Results for crystals that contain magnesium: minimum direct gap, density, effective hole mass and volume per atom

We calculated minimum direct gap, density, effective hole mass and volume per atom for 19 crystals that contain magnesium. The method was PBE and the program was VASP. The results are collected in the table below.

| crystal | structure | minimum direct gap (eV) | density (g/cm³) | hole mass (mₑ) | volume per atom (Å³) |
|---|---|---|---|---|---|
| MgZn3Te4 | Pmm2 | 1.28 | 4.933 | 0.23 | 30.752 |
| Mg2Cd2TeSe3 | P3m1 | 0.92 | 4.402 | 0.42 | 30.084 |
| Mg2Zn5Te6S | R3m | 0.69 | 4.723 | 0.28 | 29.463 |
| MgZn2CdTe2Se2 | Cmm2 | 0.87 | 4.870 | 0.23 | 29.009 |
| Mg2Zn3Cd2S7 | R3m | 1.51 | 3.632 | 0.54 | 22.663 |
| Mg3Zn2CdS6 | Pm | 2.11 | 3.118 | 0.57 | 22.566 |
| MgZn5S6 | Cm | 2.20 | 3.635 | 0.50 | 20.692 |
| SrMgSO | R3m | 2.27 | 3.679 | 0.64 | 18.051 |
| RbMg2BO3F2 | R32 | 4.81 | 2.378 | 3.68 | 17.910 |
| Mg2HfGeO6 | Cc | 3.19 | 4.968 | 7.17 | 13.226 |
| MgZn5O6 | P31m | 1.12 | 5.004 | 0.59 | 12.366 |
| MgZn5O6 | R3 | 1.12 | 5.005 | 0.59 | 12.364 |
| Mg2SiSn2O8 | C2/m | 2.44 | 4.811 | 2.29 | 11.739 |
| MgAl2C2 | P-3m1 | 2.93 | 2.933 | 0.61 | 11.582 |
| MgAl2N2 | R-3m | 1.73 | 3.078 | 0.73 | 11.469 |
| Mg2TiSnO6 | R3 | 3.10 | 4.650 | 1.75 | 11.113 |
| MgSc2SiO6 | P-6m2 | 2.12 | 3.595 | 1.81 | 11.008 |
| MgAlGaO4 | R3m | 2.77 | 4.128 | 0.97 | 10.632 |
| Mg3ZnO4 | R-3m | 3.13 | 4.313 | 1.12 | 9.736 |

The largest minimum direct gap in this set belongs to RbMg2BO3F2, and the smallest minimum direct gap belongs to Mg2Zn5Te6S. Their values are 4.81 eV and 0.69 eV. The minimum direct gap and the effective hole mass tend to move together. A crystal with a larger minimum direct gap usually has a larger effective hole mass as well.

Not every pair fits. Compare MgAl2C2 (minimum direct gap 2.93 eV, effective hole mass 0.61 mₑ) with MgSc2SiO6 (minimum direct gap 2.12 eV, effective hole mass 1.81 mₑ). The minimum direct gap is larger for MgAl2C2, and yet the effective hole mass is smaller. Mg2HfGeO6 has a minimum direct gap of 3.19 eV and Mg3ZnO4 one of 3.13 eV, so the two are nearly equal in this respect. Their effective hole mass tells a different story: 7.17 mₑ for Mg2HfGeO6, 1.12 mₑ for Mg3ZnO4. For the minimum direct gap, a mean of 0.94 eV holds for the 4 crystals that contain tellurium, and a mean of 2.44 eV for the others.